## Results for crystals of space group Cm: effective electron mass, density and volume per atom

TPSS calculations in VASP gave the effective electron mass, density and volume per atom listed here for 12 crystals of space group Cm.

| crystal | electron mass (mₑ) | density (g/cm³) | volume per atom (Å³) |
|---|---|---|---|
| AlGaIn4As3P3 | 0.04 | 4.706 | 25.7 |
| Ga5As4P | 0.04 | 4.964 | 22.7 |
| Al2In4As3P3 | 0.06 | 4.486 | 25.6 |
| Mg3CdSe4 | 0.18 | 3.786 | 27.5 |
| Al2AsN | 0.19 | 3.800 | 15.6 |
| Ga3InO6 | 0.21 | 5.871 | 11.9 |
| Y2GaN3 | 0.24 | 5.205 | 15.4 |
| Mg3CdS4 | 0.24 | 2.743 | 23.7 |
| ScIn3O6 | 0.25 | 6.094 | 13.2 |
| Ge3C5 | 0.46 | 5.408 | 10.7 |
| Y2SiGeO7 | 0.48 | 4.296 | 13.7 |
| Sc3InO6 | 0.59 | 4.567 | 12.6 |

The 3 crystals that contain phosphorus had a mean effective electron mass of 0.05 mₑ, the others one of 0.32 mₑ. In most pairs of crystals, the one with the larger effective electron mass had the smaller volume per atom. Against this tendency, Y2SiGeO7 had a larger effective electron mass than Ga3InO6 (0.48 mₑ and 0.21 mₑ) but a larger volume per atom (13.7 Å³ and 11.9 Å³). Mg3CdSe4 and Ga5As4P were a further exception: Mg3CdSe4 had the larger effective electron mass (0.18 mₑ against 0.04 mₑ), yet its volume per atom was larger than that of Ga5As4P (27.5 Å³ against 22.7 Å³).